We calculated the mean nearest-neighbour distance and layer spacing of 6 sheets that contain germanium. The method was LDA, and the runs were done in VASP.

| crystal | form | mean nearest-neighbour distance (Å) | layer spacing (Å) |
|---|---|---|---|
| GeBi2Te4 | 2 layers | 3.000 | 13.5025 |
| GeSb2Te4 | 2 layers | 2.945 | 13.4789 |
| Ge2P2Te | 3 layers | 2.409 | 10.0277 |
| GePbTeC | 3 layers | 2.268 | 8.9519 |
| GeSeS | 3 layers | 2.456 | 5.8023 |
| GeC | turned 180°, C over Ge | 1.863 | 3.2633 |

Put the layer spacing next to the mean nearest-neighbour distance. Where the layer spacing is larger, the mean nearest-neighbour distance is mostly larger as well. Not every pair follows this. For Ge2P2Te, the layer spacing is 10.0277 Å, above the 5.8023 Å of GeSeS. But the mean nearest-neighbour distance of Ge2P2Te is 2.409 Å, which is smaller than the 2.456 Å of GeSeS. GeBi2Te4 has the largest mean nearest-neighbour distance here, 3.000 Å. GeC has the smallest, 1.863 Å.